Table of distance to the site's neighbours and substitution energy for lead-doped crystals

For 14 lead-doped crystals, the table shows the distance to the site's neighbours and substitution energy. These were obtained from PET-OMat-S calculations in UPET 0.3.1.

| crystal | crystal structure | defect | mean distance to neighbours (Å) | substitution energy (eV) |
|---|---|---|---|---|
| Bi3SbTe6 | – | Pb-doped, sheet, cell of 20 atoms | 3.2384 | 0.0 |
| AlIn2Sb3 | P3m1 | Pb-doped, cell of 24 atoms | 3.0174 | 0.6 |
| GaInSbP | R3m | Pb-doped, cell of 28 atoms | 2.8170 | 0.8 |
| LuAl3 | P6_3/mmc | Pb-doped, cell of 24 atoms | 3.0721 | 1.1 |
| GaCuSe2 | I-42d | Pb-doped, cell of 32 atoms | 2.8876 | 1.3 |
| ScNiSb | half-Heusler | Pb-doped, cell of 24 atoms | 2.6946 | 1.3 |
| MnGaGe | P4/nmm | Pb-doped, cell of 24 atoms | 2.8460 | 1.6 |
| PdPtGe | Amm2 | Pb-doped, cell of 27 atoms | 2.7438 | 1.9 |
| Co3PdSi3Ge | R3 | Pb-doped, cell of 32 atoms | 2.7883 | 2.4 |
| Pt2WMo | Pmm2 | Pb-doped, cell of 32 atoms | 2.8853 | 2.5 |
| LiNbO3 | R-3 | Pb-doped, cell of 40 atoms | 2.4722 | 2.9 |
| KAlF4 | I-4m2 | Pb-doped, cell of 48 atoms | 2.7119 | 3.3 |
| Ni2Pt2SiGe3 | Pm | Pb-doped, cell of 32 atoms | 2.8591 | 3.8 |
| AlGa3O6 | Cm | Pb-doped, cell of 30 atoms | 2.1641 | 4.1 |

At the top of the range in distance to the site's neighbours stands Pb-doped Bi3SbTe6, with 3.2384 Å. At the bottom stands Pb-doped AlGa3O6, with 2.1641 Å. Crystals with a higher substitution energy mostly have a smaller distance to the site's neighbours. There are exceptions. The tendency fails for Pb-doped Ni2Pt2SiGe3 and Pb-doped ScNiSb. Of the two, Pb-doped Ni2Pt2SiGe3 has the higher substitution energy, with 3.8 eV against 1.3 eV. But the distance to the site's neighbours of Pb-doped Ni2Pt2SiGe3 is larger: 2.8591 Å against 2.6946 Å. Pb-doped Pt2WMo is another exception. Its substitution energy is higher than that of Pb-doped GaInSbP, at 2.5 eV against 0.8 eV. Yet its distance to the site's neighbours is larger, at 2.8853 Å against 2.8170 Å. The defect energies assume exchange of atoms with the pure elements. The defects are neutral.